For 9 crystals with the spinel structure, we collect here the band gap, formation energy and lattice parameter a as calculated with PBEsol using GPAW.

| crystal | band gap (eV) | formation energy (eV/atom) | a (Å) |
|---|---|---|---|
| Li2ZnCl4 | 4.2 | −1.5856 | 10.24 |
| CdAl2O4 | 2.7 | −2.4866 | 8.40 |
| Al2HgS4 | 1.4 | −0.8989 | 10.29 |
| Y2MgSe4 | 1.2 | −1.7024 | 11.53 |
| In2CdO4 | 1.0 | −1.5089 | 9.18 |
| MgCo2S4 | 0.6 | −0.7265 | 9.68 |
| Al2CuSe4 | 0.0 | −0.6325 | 10.43 |
| Co2PdS4 | 0.0 | −0.5321 | 9.45 |
| CaMn2Se4 | 0.0 | −0.6427 | 11.06 |

Broadly, crystals with a larger band gap tend to have a lower formation energy. Not every crystal follows this pattern. Compare Li2ZnCl4 and CdAl2O4, whose band gap values are 4.2 eV and 2.7 eV, respectively. Although the band gap of Li2ZnCl4 is larger, its formation energy (−1.5856 eV/atom) is higher than that of CdAl2O4 (−2.4866 eV/atom). The 3 crystals that contain sulfur have a mean formation energy of −0.7192 eV/atom, compared with −1.4264 eV/atom for the rest.